Calculated density of states near the Fermi level and volume per atom of crystals of space group P-6m2 that contain silver

Listed here are 9 crystals of space group P-6m2 that contain silver together with their density of states near the Fermi level and volume per atom, which were computed with PBE using the unnamed code.

| crystal | DOS within 0.2 eV of the Fermi level (states/eV per atom) | volume per atom (Å³) |
|---|---|---|
| GaAg6Sb | 0.3 | 18.82 |
| CuAg2Sn | 0.3 | 18.87 |
| GaAg2Sn | 0.4 | 20.46 |
| Ag2SnBi | 0.4 | 24.24 |
| InAg2Sn | 0.4 | 22.16 |
| Y6ZnAg | 1.2 | 27.46 |
| Y6MgAg | 1.5 | 28.98 |
| LiY6Ag | 1.6 | 28.71 |
| CaY6Ag | 1.9 | 31.00 |

Averaged over the 4 entries that contain yttrium, the density of states near the Fermi level is 1.6 states/eV per atom, compared with 0.4 states/eV per atom for the rest. There is a general tendency for the density of states near the Fermi level to be higher in crystals whose volume per atom is larger. This is not without exceptions. Y6MgAg, whose volume per atom of 28.98 Å³ is larger than that of LiY6Ag (28.71 Å³), has a density of states near the Fermi level of 1.5 states/eV per atom, which is lower than the 1.6 states/eV per atom of LiY6Ag.